Work function, band gap and mean nearest-neighbour distance for films that contain zinc

The table lists work function, band gap and mean nearest-neighbour distance for 13 films that contain zinc, calculated with PBEsol in Quantum ESPRESSO.

```
crystal          crystal structure                     film  work function (eV)  band gap (eV)  mean nearest-neighbour distance (Å)
ZnNi(110)                   P4/mmm                   11.3 Å               4.642          0.000                                2.453
NbZn2Fe(110)                P4/mmm                    3.9 Å               4.235          0.000                                2.492
MnZn(110)                CsCl type                    4.2 Å               4.518          0.000                                2.597
ZnCu(110)                CsCl type                   10.3 Å               4.782          0.000                                2.499
Zr2ZnPt(110)                  P4mm                    9.5 Å               4.085          0.000                                2.719
MgZn2CdO4(010)                Amm2                    3.9 Å               5.684          0.000                                1.941
SrZnCuGe2(100)               I-4m2                    6.3 Å               3.837          0.000                                2.600
VZn2Au(110)                 P4/mmm                    5.8 Å               4.640          0.000                                2.588
ZnBe2Ni3(110)                    –  11 Å, Zn at the surface               4.591          0.000                                2.231
CaZnAg(001)                   C2/m                   10.6 Å               2.991          0.000                                2.749
ZnCu2Hg(110)                  Pmmm                    6.4 Å               4.741          0.000                                2.550
ZnNiSb(110)           half-Heusler                   10.3 Å               4.631          0.000                                2.487
ZnCoAsBr(11-20)                R3m                    5.3 Å               4.774          0.000                                2.310
```

A smaller work function is mostly found in crystals whose mean nearest-neighbour distance is larger. ZnCu(110) does not fit this trend. Its mean nearest-neighbour distance is larger than that of ZnBe2Ni3(110) (2.499 Å against 2.231 Å), yet its work function is larger (4.782 eV against 4.591 eV).